# Maximum shift of a host atom and outward shift of the neighbours for a set of nickel vacancies

This entry covers 20 nickel vacancies. Their maximum shift of a host atom and outward shift of the neighbours were calculated with SevenNet-0, using SevenNet.

```
crystal      crystal structure                                                defect  max. shift of a host atom (Å)  mean outward shift of neighbours (Å)
Ni3S4                    Fd-3m            Ni vacancy (4-fold site), cell of 27 atoms                           0.04                                 0.032
FeNi6Pt                 P4/mmm  Ni vacancy (next to 8 Ni and 4 Pt), cell of 31 atoms                           0.06                                -0.015
Al2NiO4                 spinel                          Ni vacancy, cell of 27 atoms                           0.06                                 0.057
NiSb                 NiAs type                          Ni vacancy, cell of 47 atoms                           0.07                                -0.032
Ni2Pd                    P-3m1                          Ni vacancy, cell of 26 atoms                           0.07                                -0.003
CaNi2Si2                I4/mmm                          Ni vacancy, cell of 24 atoms                           0.10                                -0.082
In2Ni9Sb                P4/mmm            Ni vacancy (site 4 of 4), cell of 47 atoms                           0.12                                -0.017
CoNiSi4                   R-3m                          Ni vacancy, cell of 23 atoms                           0.12                                -0.087
NiSb2                     Pnnm                          Ni vacancy, cell of 23 atoms                           0.14                                -0.070
CdNiO2                    R-3m                          Ni vacancy, cell of 31 atoms                           0.14                                 0.138
CoNi3Si8                  Cmmm            Ni vacancy (site 1 of 2), cell of 23 atoms                           0.14                                -0.084
FeNiP                    P-62m                          Ni vacancy, cell of 26 atoms                           0.16                                -0.088
TiNiO3                     R-3                          Ni vacancy, cell of 39 atoms                           0.17                                 0.138
NiSi                     P2_13                          Ni vacancy, cell of 31 atoms                           0.19                                -0.111
Ni2B                    I4/mcm                          Ni vacancy, cell of 23 atoms                           0.21                                -0.043
Sr2Ni2SiGe                Pmm2  Ni vacancy (next to 1 Ge and 2 Si), cell of 23 atoms                           0.22                                 0.218
NiAs2                     Pa-3                          Ni vacancy, cell of 23 atoms                           0.24                                 0.212
Al4Ni                     R-3m                          Ni vacancy, cell of 34 atoms                           0.24                                -0.217
Ni7PdSi4Ge4                 Pm            Ni vacancy (site 1 of 5), cell of 31 atoms                           0.26                                -0.022
In2Ni3S2                  R-3m                          Ni vacancy, cell of 27 atoms                           0.26                                -0.211
```

No clear link between maximum shift of a host atom and outward shift of the neighbours appears here. The outward shift of the neighbours is largest for the Ni vacancy in Sr2Ni2SiGe, with 0.218 Å. It is smallest for the Ni vacancy in Al4Ni, with -0.217 Å. Averaged over the 3 crystals that contain oxygen, the outward shift of the neighbours is 0.111 Å. Averaged over all others, it is -0.036 Å.